This table gives calculated minimum optical phonon frequency and elastic constant C11 of 9 crystals of space group R-3m. The calculations were done with PET-MAD-S 1.6 in UPET 0.3.1.

| crystal | min. optical phonon at Γ (cm⁻¹) | C11 (GPa) |
|---|---|---|
| ScGaP2 | 118.04 | 159.04 |
| Sr2PBr | 69.69 | 66.92 |
| MgAl7 | 63.42 | 127.40 |
| Mg4GaBi | 63.15 | 80.91 |
| Ca6As3P | 47.42 | 62.68 |
| CuAgCl2 | 40.56 | 33.05 |
| HgPb3S4 | 33.86 | 34.95 |
| Li4InCuSn2 | 28.14 | 91.85 |
| RbTe2Se6 | -59.16 | 29.42 |

The highest minimum optical phonon frequency belongs to ScGaP2 with 118.04 cm⁻¹, the lowest minimum optical phonon frequency to RbTe2Se6 with -59.16 cm⁻¹. Elastic constant C11 and minimum optical phonon frequency mostly change together, with higher elastic constants C11 going along with higher minimum optical phonon frequencies.

Compare Li4InCuSn2 and Ca6As3P. With 91.85 GPa, the elastic constant C11 of Li4InCuSn2 is higher than the 62.68 GPa of Ca6As3P, yet its minimum optical phonon frequency, 28.14 cm⁻¹, is lower than 47.42 cm⁻¹. Splitting the table by whether the crystals contain phosphorus gives a mean minimum optical phonon frequency of 78.38 cm⁻¹ for those 3 and 28.33 cm⁻¹ for the others. The table reports imaginary phonon frequencies as negative numbers. Where one appears, the structure is not stable in this form.